Calculations with PBEsol in VASP yield the substitution energy and density of states near the Fermi level for 10 point defects in crystals that contain tantalum. These values make up the table.

```
crystal     crystal structure                      defect  substitution energy (eV)  DOS within 0.4 eV of the Fermi level (states/eV per atom)
Ta2F                     Fmmm   C-doped, cell of 36 atoms                       5.2                                                       0.68
TaNb2N3                 P-6m2  Se-doped, cell of 24 atoms                       4.8                                                       0.13
Ta                        bcc  Ba-doped, cell of 32 atoms                       4.1                                                       1.23
TaNb3N4                 P-6m2   F-doped, cell of 32 atoms                       2.5                                                       0.26
Sr3Hf2TaO9             P4/mmm   N-doped, cell of 30 atoms                       2.3                                                       0.11
TaNbN                    P31m   B-doped, cell of 27 atoms                       2.2                                                       0.36
TaNbC                    P3m1  Cr-doped, cell of 27 atoms                       1.3                                                       0.41
TaMo                     Cmmm  Nb-doped, cell of 32 atoms                       0.0                                                       0.70
HfTaC2                   R-3m  Ti-doped, cell of 28 atoms                      -0.4                                                       0.27
Zr2TaNbN4                Pmm2  Ti-doped, cell of 32 atoms                      -0.8                                                       0.36
```

At 5.2 eV, the substitution energy of C-doped Ta2F is the highest in the table. At the other end stands Ti-doped Zr2TaNbN4, with -0.8 eV. In these data, the substitution energy and the density of states near the Fermi level appear unrelated.

The defect energies are for neutral defects. They assume that atoms are exchanged with the pure elements.